### Crystals that contain bismuth: band gaps

We report here the band gaps of 10 crystals that contain bismuth, as calculated at the PBE+D3 level in Quantum ESPRESSO. The structures were not relaxed in this step but had already been optimised with PBE+D3(BJ). Mean atomic masses were computed from the chemical formulae and do not depend on the calculations.

| crystal | structure | band gap (eV) | mean atomic mass (u) |
|---|---|---|---|
| Bi2Te3 | R-3m | 0.249 | 160.2 |
| Bi3SbTe6 | R3m | 0.160 | 151.4 |
| Bi2Te2Se | R3m | 0.365 | 150.4 |
| BiSbI6 | R-3 | 2.089 | 136.5 |
| Bi2Se3 | R-3m | 0.158 | 131.0 |
| LiInBiSb7Te14 | Pm | 0.000 | 123.7 |
| In2BiF | P4/nmm | 0.000 | 114.4 |
| CuBiSbCl | P3m1 | 0.460 | 107.4 |
| LiBiCl4 | C2/m | 2.837 | 59.6 |
| Sr2MgCu2Bi2O8 | I4/mmm | 0.000 | 58.2 |

The mean atomic mass gives no useful indication of the band gap for the crystals listed here.